**Calculated density of states near the Fermi level, degree of spin polarisation near the Fermi level and net spin moment per atom of crystals that contain vanadium**

For 11 crystals that contain vanadium, the density of states near the Fermi level, degree of spin polarisation near the Fermi level and net spin moment per atom were calculated with r2SCAN in VASP 6.6.1. The values are collected in the following table. The crystal structures used in these calculations had previously been relaxed with PBEsol. The mean atomic mass requires no calculation, since it is determined by the formula alone.

\begin{tabular}{lrrrrr}
\hline
crystal & structure & DOS within 0.2 eV of the Fermi level (states/eV per atom) & degree of spin polarisation (\%) & net moment per atom (μB) & mean atomic mass (u) \\
\hline
NbVO4 & Cmmm & 0.406 & 83 & 0.32 & 34.64 \\
HfVN2 & Imm2 & 0.166 & 65 & 0.25 & 64.36 \\
V2AlGaO6 & R3 & 0.140 & 100 & 0.40 & 29.46 \\
VNiSi & half-Heusler & 1.097 & 95 & 0.33 & 45.91 \\
V2FeRu & P4/mmm & 0.936 & 27 & 0.31 & 64.70 \\
V3Te2Se & P-6m2 & 0.720 & 47 & 1.37 & 81.17 \\
NbVSe5 & Cm & 0.291 & 23 & 0.13 & 76.96 \\
VMnP2 & P-3m1 & 0.500 & 18 & 0.43 & 41.96 \\
V2Ga3As3 & R32 & 0.405 & 18 & 0.40 & 66.98 \\
VAlO3 & R-3 & 0.182 & 100 & 0.40 & 25.18 \\
V6NiSi & Pm-3 & 1.095 & 33 & 0.35 & 49.05 \\
\hline
\end{tabular}

With 1.37 μB, the net spin moment per atom of V3Te2Se is the largest in the table. That of NbVSe5, 0.13 μB, is the smallest. Knowing the mean atomic mass of a crystal in this table gives no clear indication of its net spin moment per atom.